Computed volume per atom and density for crystals of space group Im-3m

Listed here are volume per atom and density for 6 crystals of space group Im-3m. The values were obtained from calculations with LDA in VASP 6.6.1. Values of mean atomic mass are taken from the formula and were not calculated. Volumes from LDA are usually slightly smaller than measured ones, so the densities are slightly too high.

```
crystal	volume per atom (Å³)	mean atomic mass (u)	density (g/cm³)
C	7.0	12.0	2.8
Li5Os3	11.6	75.7	10.9
Li5Pb3	19.1	82.0	7.1
NiHg4	20.9	172.2	13.7
Mo3Sb7	21.4	114.0	8.9
AuSb3	24.9	140.6	9.4
```

The density is highest for NiHg4 and lowest for C, with values of 13.7 g/cm³ and 2.8 g/cm³ respectively. Where the density is higher, the mean atomic mass is usually higher too. One exception is given by Li5Os3 and Mo3Sb7, with values of density of 10.9 g/cm³ and 8.9 g/cm³ and values of mean atomic mass of 75.7 u and 114.0 u. Here the crystal with the higher density, Li5Os3, has the lower mean atomic mass. Density is mean atomic mass divided by volume per atom. For Mo3Sb7, the volume per atom is 21.4 Å³, against 11.6 Å³ for Li5Os3, and this difference outweighs the heavier atoms of Mo3Sb7. Mo3Sb7 is therefore the less dense.